# Crystals of space group Pmn2_1 that contain sulfur: calculated band gap and formation energy

Below are 8 crystals of space group Pmn2_1 that contain sulfur with their band gap and formation energy, as calculated using VASP 6.6.1 with PBE. Mean atomic mass in the table comes from the chemical formula, not from the calculations. Band gaps calculated with PBE are usually smaller than measured ones.

```
crystal,band gap (eV),formation energy (eV/atom),mean atomic mass (u)
GaCuS2,0.0,-0.5083,49
CuInS2,0.0,-0.4311,61
Co2CS,0.0,0.1067,40
MnCu2GeS4,0.3,-0.4064,48
AlCuS2,0.3,-0.7244,39
ScCuS2,0.4,-1.1039,43
TaNbS5,0.9,-0.7027,62
Ca2Zr2SO5,2.7,-3.0212,37
```

The 5 crystals that contain copper have a mean band gap of 0.2 eV. The others average 1.2 eV. Formation energy and band gap tend to move in opposite directions here, with some exceptions. Compare MnCu2GeS4 with GaCuS2. The formation energy of MnCu2GeS4 is higher (-0.4064 eV/atom against -0.5083 eV/atom), yet its band gap (0.3 eV) is larger than that of GaCuS2 (0.0 eV).